**A comparison of crystals that contain iron by minimum optical phonon frequency and volume per atom**

In the table I have put together the minimum optical phonon frequency and volume per atom of 9 crystals that contain iron. I calculated every value myself in MACE 0.3.16 at the MACE-MPA-0+D3(BJ) level.

\begin{tabular}{lrrr}
\hline
crystal & structure & min. optical phonon at Γ (cm⁻¹) & volume per atom (Å³) \\
\hline
MgZnFeH6 & F-43m & 101.36 & 6.65 \\
AlFeBi2O6 & R3 & 83.52 & 11.98 \\
Sr2YFeO6 & Fm-3m & -141.74 & 13.34 \\
Sr2LuFeO6 & Fm-3m & -123.05 & 12.98 \\
TaFeSb & half-Heusler & 131.34 & 16.77 \\
VFeSb & half-Heusler & 198.80 & 15.67 \\
NbFeSb & half-Heusler & 198.14 & 16.73 \\
SrMgFeH6 & F-43m & 161.62 & 8.92 \\
Rb2LiFeF6 & P-3m1 & 48.73 & 16.43 \\
\hline
\end{tabular}

At the top of the range for volume per atom is TaFeSb with 16.77 Å³, and at the bottom is MgZnFeH6 with 6.65 Å³. The volume per atom and the minimum optical phonon frequency do not seem to be related in any clear way here.

For VFeSb 15.67 Å³, NbFeSb 16.73 Å³, TaFeSb 16.77 Å³, where only one element changes down a group, I found that the volume per atom goes up with each step. NbFeSb and Rb2LiFeF6 have nearly the same volume per atom (16.73 Å³ and 16.43 Å³), but their minimum optical phonon frequencies are clearly different, at 198.14 cm⁻¹ and 48.73 cm⁻¹. Where the table gives a negative phonon frequency, the frequency is really imaginary. I take this to mean that the structure is not stable in this form.